For 7 crystals of space group P3m1, the effective electron mass and band gap were computed at the r2SCAN level with the unnamed code. The results are collected in the table. All crystal structures had first been relaxed with PBE before the values were calculated.

```
crystal     electron mass (mₑ)  band gap (eV)
GeSn2Te2Se                0.26            0.5
Zn3TeS2                   0.16            0.7
Cs3KPt2C4                 0.38            1.3
CsK3Pt2C4                 0.31            1.2
Zn3CdSe2S2                0.14            1.2
MgZnCdO3                  0.23            1.6
Mg3TeS2                   0.26            1.9
```

Among the crystals listed, Mg3TeS2 has the largest band gap, at 1.9 eV, and GeSn2Te2Se the smallest, at 0.5 eV. No clear relation between the band gap and the effective electron mass is apparent in this table.